The table below lists the lattice parameter a and band gap of 9 crystals of space group P3m1, calculated with revPBE+D3 in SIESTA. The mean atomic mass follows from the chemical formula, so it does not depend on the calculations.

```
crystal     mean atomic mass (u)  a (Å)  band gap (eV)
Al2InBi3                     133   4.62            0.0
MgHg2Te2Se                   127   4.54            0.0
MgCd2Te2Se                    97   4.50            0.7
MgZn2Te2Se                    82   4.32            0.8
Al2InAs3                      66   4.14            0.9
Zn3TeSeS                      72   4.03            0.7
CaZnO2                        34   3.52            1.9
ZnCdO2                        52   3.42            0.2
MgZnO2                        30   3.31            2.0
```

Crystals with a larger band gap tend to have a lower mean atomic mass. The comparison of MgZn2Te2Se with ZnCdO2 departs from the trend: the band gap is 0.8 eV for MgZn2Te2Se and 0.2 eV for ZnCdO2, but the mean atomic mass is 82 u and 52 u, so MgZn2Te2Se has the higher value. The 3 crystals that contain oxygen have a mean band gap of 1.4 eV, while the others average 0.5 eV. Along MgZn2Te2Se 0.8 eV, MgCd2Te2Se 0.7 eV, MgHg2Te2Se 0.0 eV, where only one element changes down its group, the band gap decreases throughout.